## Table of substitution energy, change in volume per atom and distance to the site's neighbours for selenium-doped crystals

All values in the table come from PBE calculations in GPAW 26.7.0, and they cover the substitution energy, change in volume per atom and distance to the site's neighbours of 9 selenium-doped crystals.

<table>
<tr><th>crystal</th><th>crystal structure</th><th>defect</th><th>substitution energy (eV)</th><th>change in volume (%)</th><th>mean distance to neighbours (Å)</th></tr>
<tr><td>Na2Te</td><td>Pnma</td><td>Se-doped, cell of 24 atoms</td><td>−0.32</td><td>−2.150</td><td>3.177</td></tr>
<tr><td>CdTe</td><td>zinc blende</td><td>Se-doped, cell of 32 atoms</td><td>−0.26</td><td>−1.180</td><td>2.714</td></tr>
<tr><td>Al4AsP3</td><td>P-4m2</td><td>Se-doped, +1.5% biaxial strain in the (001) plane, cell of 32 atoms</td><td>0.59</td><td>−0.202</td><td>2.563</td></tr>
<tr><td>AlGaSbAs</td><td>R3m</td><td>Se-doped, +2% biaxial strain in the (0001) plane, cell of 28 atoms</td><td>0.27</td><td>0.498</td><td>2.674</td></tr>
<tr><td>Al3AsP2</td><td>P3m1</td><td>Se-doped, cell of 48 atoms</td><td>0.77</td><td>0.595</td><td>2.554</td></tr>
<tr><td>ScAl2P3</td><td>P-6m2</td><td>Se-doped, cell of 24 atoms</td><td>−0.62</td><td>1.133</td><td>2.659</td></tr>
<tr><td>InAs</td><td>zinc blende</td><td>Se-doped, cell of 32 atoms</td><td>−0.08</td><td>1.246</td><td>2.788</td></tr>
<tr><td>K2PtCl4</td><td>P4/mmm</td><td>Se-doped, cell of 28 atoms</td><td>2.01</td><td>1.437</td><td>2.356</td></tr>
<tr><td>SrCuP</td><td>P6_3/mmc</td><td>Se-doped, cell of 24 atoms</td><td>−0.13</td><td>1.439</td><td>2.586</td></tr>
</table>

On the whole, the distance to the site's neighbours falls as the substitution energy rises in this table. Compare Se-doped InAs with Se-doped ScAl2P3. The substitution energy of Se-doped InAs is higher (−0.08 eV against −0.62 eV), and still its distance to the site's neighbours of 2.788 Å is larger than that of Se-doped ScAl2P3, which is 2.659 Å. Likewise, Se-doped AlGaSbAs has a higher substitution energy than Se-doped SrCuP, 0.27 eV against −0.13 eV, but a larger distance to the site's neighbours, 2.674 Å against 2.586 Å. Of all the crystals here, Se-doped Na2Te has the largest distance to the site's neighbours (3.177 Å) and Se-doped K2PtCl4 the smallest (2.356 Å).

The defect energies are for neutral defects, with atoms exchanged with the pure elements.